The following table holds calculated values of the minimum direct gap and electron affinity for 11 films with (11-20) faces. The calculations were done with PBE in GPAW.

```
crystal          crystal structure    film  minimum direct gap (eV)  electron affinity (eV)
HfSiC2(11-20)                  R3m   8.3 Å                    0.835                     3.0
MgSnAs2(11-20)                 R3m   8.7 Å                    0.565                     4.5
SnGeSiC(11-20)                 R3m   3.8 Å                    0.929                     4.0
LiGaTe2(11-20)                 R3m  15.4 Å                    0.430                     4.7
Li4CdP2(11-20)                R-3m   4.4 Å                    1.363                     2.4
Cd2SeS(11-20)                 R-3m   7.9 Å                    0.253                     4.9
Zn2CdSe3(11-20)               P3m1   6.2 Å                    1.694                     4.0
PbSnS2(11-20)                 R-3m   8.4 Å                    1.245                     3.4
HgCdTe2(11-20)                P3m1  11.7 Å                    0.922                     4.3
KYS2(11-20)                   R-3m   8.1 Å                    2.528                     2.2
Si2GeC(11-20)                 P3m1   7.1 Å                    0.403                     4.4
```

The minimum direct gap and the electron affinity broadly run in opposite directions: the crystals with a larger minimum direct gap mostly have a smaller electron affinity. Against this tendency, Zn2CdSe3(11-20) has a larger minimum direct gap than HfSiC2(11-20) (1.694 eV against 0.835 eV) and still a larger electron affinity (4.0 eV against 3.0 eV).